Table of mean nearest-neighbour distance and surface energy for 8 films with (11-20) faces that contain arsenic. The calculations were done in SevenNet with SevenNet-0+D3(BJ).

```
crystal             crystal structure   film  mean nearest-neighbour distance (Å)  surface energy (J/m²)
AlGa3Sb2As2(11-20)               P3m1  4.2 Å                               2.4952                    0.6
AlGa4As5(11-20)                   R3m  8.1 Å                               2.4355                    0.8
GaInAsP(11-20)                   P3m1  6.1 Å                               2.4345                    0.7
Ga5As3P2(11-20)                   R3m  7.9 Å                               2.3809                    0.9
Al2AsP(11-20)                    P3m1  5.9 Å                               2.3690                    0.9
Ga2AsP(11-20)                     R3m  9.7 Å                               2.3642                    0.9
Al5As2P3(11-20)                   R3m  7.9 Å                               2.3538                    1.0
B2SbAs(11-20)                    P3m1  3.6 Å                               2.0583                    1.2
```

The surface energy of B2SbAs(11-20) is highest in the table at 1.2 J/m², while that of AlGa3Sb2As2(11-20) is lowest at 0.6 J/m². Mean nearest-neighbour distance and surface energy tend to move in opposite directions here: where the mean nearest-neighbour distance is larger, the surface energy is mostly lower. Compare AlGa4As5(11-20) with GaInAsP(11-20): mean nearest-neighbour distance is 2.4355 Å and 2.4345 Å, surface energy is 0.8 J/m² and 0.7 J/m². So AlGa4As5(11-20) has the larger mean nearest-neighbour distance but the higher surface energy. Mean surface energy: 0.8 J/m² for the 5 crystals that contain gallium, 1.0 J/m² for all others.